# Minimum direct gap and mean nearest-neighbour distance of single layers

Calculated minimum direct gap and mean nearest-neighbour distance of 8 single layers. Method PBE, program Quantum ESPRESSO 7.5.

```
crystal   minimum direct gap (eV)  mean nearest-neighbour distance (Å)
Au2SO4                       2.09                               1.6646
BeSiCS                       1.77                               1.9002
HfO2                         5.14                               2.1064
ZrPtSeS3                     1.28                               2.4557
PtSnSeS3                     1.61                               2.4561
Sc2GeS4                      0.84                               2.5106
MoTeSe                       1.27                               2.6460
InSbTe2S                     0.73                               2.8768
```

On the whole, the larger the mean nearest-neighbour distance, the smaller the minimum direct gap. For HfO2 the mean nearest-neighbour distance is larger than for Au2SO4 (2.1064 Å, 1.6646 Å), but the minimum direct gap is larger (5.14 eV, 2.09 eV). Minimum direct gap ranges from 0.73 eV for InSbTe2S to 5.14 eV for HfO2.